## Results for crystals that contain oxygen: shear modulus and volume per atom

Using SevenNet with SevenNet-0+D3(BJ), we calculated the shear modulus and volume per atom of 13 crystals that contain oxygen. The table summarizes the values.

| crystal | structure | shear modulus (GPa) | volume per atom (Å³) |
|---|---|---|---|
| BaZrI2O2 | P4mm | 19.5 | 24.00 |
| Ti2Si3SnO12 | P1 | 16.6 | 15.39 |
| Y2InCu3O6 | C2/m | 18.0 | 14.91 |
| NaTa3O8 | Pmmn | 25.5 | 14.30 |
| Y2TaNbO8 | P-1 | 74.3 | 13.34 |
| KTaO2 | P6_3/mmc | 55.8 | 13.02 |
| ScInO3 | C2/m | 35.2 | 12.79 |
| ZrGeO4 | Cmmm | 98.0 | 11.32 |
| ScGa2InO6 | R3 | 68.2 | 11.08 |
| TiO2 | rutile | 90.6 | 10.51 |
| HfSi2GeO8 | Cmm2 | 132.4 | 9.49 |
| TiSiO4 | I4_1md | 132.1 | 9.13 |
| Li8GeO6 | R-3 | 62.6 | 7.94 |

The shear modulus and the volume per atom mostly move in opposite directions. A crystal with a higher shear modulus usually has a smaller volume per atom. Comparing ZrGeO4 with Li8GeO6 shows an exception. The shear modulus of ZrGeO4 is higher (98.0 GPa against 62.6 GPa), while its volume per atom is larger (11.32 Å³ against 7.94 Å³). At the upper end of the shear modulus values is HfSi2GeO8, with 132.4 GPa. At the lower end is Ti2Si3SnO12, with 16.6 GPa.